This table gives the band gap and effective electron mass of 9 crystals that contain oxygen. The values come from PBEsol+D3(BJ) calculations run in SIESTA 5.4.2.

\begin{tabular}{lrr}
\hline
crystal & band gap (eV) & electron mass (mₑ) \\
\hline
CaCdS2O8 (Amm2) & 3.517 & 0.491 \\
LaAlO3 (cubic perovskite) & 3.438 & 0.503 \\
Na5Li3O4 (P-43m) & 2.884 & 0.412 \\
Zn2Al2O5 (P6\_3/mmc) & 2.292 & 0.306 \\
LiInO2 (I4\_1/amd) & 1.980 & 0.291 \\
SrSnO3 (Imma) & 1.723 & 0.350 \\
SrBiSbO6 (P312) & 1.369 & 0.400 \\
LaSO (Cmce) & 1.284 & 0.604 \\
Ca2In2O5 (Ima2) & 1.102 & 0.329 \\
\hline
\end{tabular}

The largest effective electron mass in the table belongs to LaSO, at 0.604 mₑ. The smallest belongs to LiInO2, at 0.291 mₑ. Knowing the band gap of a crystal here gives no clear hint about its effective electron mass.